### Crystals of three elements: mean nearest-neighbour distance, longitudinal speed of sound, Poisson's ratio and Debye temperature

The table lists the mean nearest-neighbour distance, longitudinal speed of sound, Poisson's ratio and Debye temperature of 9 crystals of three elements. All values were calculated with r2SCAN in the unnamed code.

| crystal | structure | mean nearest-neighbour distance (Å) | longitudinal speed of sound (km/s) | Poisson's ratio | elastic Debye temperature (K) |
|---|---|---|---|---|---|
| PdPtGe | I-4m2 | 2.528 | 4.311 | 0.3857 | 245.7 |
| Ga6SbAs5 | P3m1 | 2.464 | 4.836 | 0.2338 | 327.3 |
| VPdPt | Pmmm | 2.679 | 5.240 | 0.3174 | 372.7 |
| V6SiSn | Pm-3 | 2.362 | 6.158 | 0.3731 | 386.9 |
| Ba3Zr2O7 | I4/mmm | 2.263 | 6.076 | 0.2708 | 447.1 |
| TaWGe4 | P4/mmm | 2.715 | 5.610 | 0.1799 | 460.6 |
| GdScO3 | Pnma | 2.127 | 6.669 | 0.2860 | 522.1 |
| Ga3AlN4 | Pm | 1.916 | 8.111 | 0.2538 | 690.0 |
| HfTi3C4 | P4/mmm | 2.151 | 8.429 | 0.1991 | 768.3 |

TaWGe4 has the largest mean nearest-neighbour distance here, 2.715 Å. Ga3AlN4 has the smallest, 1.916 Å. Look at the mean nearest-neighbour distance and the longitudinal speed of sound side by side. Where the mean nearest-neighbour distance is larger, the longitudinal speed of sound is mostly lower. TaWGe4 and PdPtGe do not fit the tendency. TaWGe4 has a larger mean nearest-neighbour distance (2.715 Å, against 2.528 Å for PdPtGe). Its longitudinal speed of sound is higher all the same (5.610 km/s, against 4.311 km/s).